## Point defects in crystals that contain iron: maximum atomic spin moment and defect formation energy

Calculated values of maximum atomic spin moment and defect formation energy for 14 point defects in crystals that contain iron follow. Method: PBE. Program: VASP.

```
crystal     crystal structure                                                                     defect  max. spin moment of an atom (μB)  defect formation energy (eV)
LuGaFeO4                  R3m                                        Fe-on-Lu antisite, cell of 28 atoms                             3.676                         6.109
FeCuIr4Se8              F-43m                       Se vacancy (next to 1 Cu and 3 Ir), cell of 27 atoms                             2.972                         2.667
BiFeO3                    R3c                                        Bi-on-Fe antisite, cell of 30 atoms                             3.761                         2.039
FeS2                     Pnnm  Fe-on-S antisite, +2% biaxial strain in the (001) plane, cell of 24 atoms                             2.152                         1.798
AlFe                CsCl type                                               Al vacancy, cell of 31 atoms                             1.762                         1.755
HfFe2             cubic Laves                                        Fe-on-Hf antisite, cell of 24 atoms                             2.793                         1.738
Fe2Ni3                   R-3m                               Ni vacancy (next to 12 Ni), cell of 34 atoms                             2.536                         1.544
Ba4FeNiO8                  Pc                                  O vacancy (site 8 of 8), cell of 27 atoms                             2.868                         1.496
LiFeP                  P4/nmm                                        Fe-on-Li antisite, cell of 24 atoms                             2.827                         1.440
MnFeNi                   I4mm                                               Mn vacancy, cell of 53 atoms                             2.990                         1.369
FeAs2                    Pnnm                                          Li interstitial, cell of 25 atoms                             0.668                         1.016
FeCoNiPt               P4/mmm                                        Ni-on-Pt antisite, cell of 32 atoms                             2.884                         0.172
Fe4Co3Ni                Im-3m                                        Fe-on-Ni antisite, cell of 32 atoms                             2.762                        -0.358
AlFe2BiO6                  R3                                          Li interstitial, cell of 41 atoms                             3.722                        -1.736
```

The maximum atomic spin moment ranges from 0.668 μB for the Li interstitial in FeAs2 to 3.761 μB for the Bi-on-Fe antisite in BiFeO3. The defect formation energy shows no clear dependence on the maximum atomic spin moment in these data. Averaged over the 4 crystals that contain oxygen, the maximum atomic spin moment is 3.507 μB. Over the others it is 2.435 μB.